For 9 point defects in crystals that contain indium, the defect formation energy and outward shift of the neighbours were calculated with LDA, using VASP 6.6.1. The values are collected below.

\begin{tabular}{lrrrr}
\hline
crystal & crystal structure & defect & defect formation energy (eV) & mean outward shift of neighbours (Å) \\
\hline
GaInN2 & P3m1 & In-on-Ga antisite (site 1 of 4), cell of 48 atoms & 0.934 & 0.2 \\
ZnIn2S4 & spinel & In-on-Zn antisite, cell of 28 atoms & 1.040 & 0.1 \\
AlGa2In3N6 & P31m & N vacancy (next to 1 Ga and 3 In), cell of 35 atoms & 1.926 & -0.1 \\
AlGaIn4As6 & Cm & In vacancy (site 2 of 4), cell of 35 atoms & 3.185 & -0.4 \\
Al3In2As3P2 & R3m & Al-on-As antisite (next to 3 Al and 1 In), cell of 30 atoms & 3.289 & 0.1 \\
YSc4InN6 & Cmmm & In-on-Sc antisite (site 2 of 2), cell of 24 atoms & 4.634 & 0.1 \\
ScZnInO4 & R3m & O vacancy (next to 1 Sc and 3 Zn), cell of 27 atoms & 5.201 & -0.1 \\
InN & wurtzite & In vacancy, cell of 35 atoms & 6.644 & 0.2 \\
In2Ge2O7 & Fd-3m & In vacancy, cell of 43 atoms & 8.597 & 0.1 \\
\hline
\end{tabular}

No crystal here has a defect formation energy above that of the In vacancy in In2Ge2O7, which is 8.597 eV, and none has one below that of the In-on-Ga antisite in GaInN2, which is 0.934 eV. The defect formation energies do not follow the outward shifts of the neighbours in any clear way in these data. The mean defect formation energy is 2.015 eV for the 3 crystals that contain gallium and 4.901 eV for those that do not. All defects here are neutral. Their energies refer to atoms exchanged with the pure elements.